Computed values for films that contain yttrium: electron affinity, band gap and ionisation energy

Here we have 7 films that contain yttrium. For each one the table gives the electron affinity, band gap and ionisation energy. These are calculated values, from PBEsol runs in Quantum ESPRESSO.

```
crystal            crystal structure                    film  electron affinity (eV)  band gap (eV)  ionisation energy (eV)
Y4TeSeC2(11-20)                    –  7 Å, Te at the surface                   2.999            0.7                    3.66
YGa2InN4(010)                      –  12 Å, Y at the surface                   2.327            0.7                    3.04
LaYS3(11-20)                    P3m1                   4.5 Å                   2.912            2.1                    5.02
Y2TeO6(10-11)                    R-3                  14.7 Å                   3.150            2.9                    6.00
Y2Sc4Ga3N9(10-10)                  –   8 Å, Y at the surface                   3.336            1.0                    4.29
Y2O3(11-20)                    P-3m1                   5.5 Å                   1.650            2.2                    3.85
Y2ScGaN4(11-20)                    –  8 Å, Ga at the surface                   2.105            1.4                    3.49
```

A rough rule holds in this set. A higher ionisation energy tends to come with a larger band gap. Treat it as a tendency only. Not every pair follows the trend. For Y4TeSeC2(11-20) the ionisation energy is 3.66 eV and the band gap is 0.7 eV. For Y2ScGaN4(11-20) they are 3.49 eV and 1.4 eV. So Y4TeSeC2(11-20) has the higher ionisation energy, but its band gap is smaller. Now group the crystals. Take the 3 that contain gallium. Their band gap averages 1.0 eV. For the rest, the average is 2.0 eV.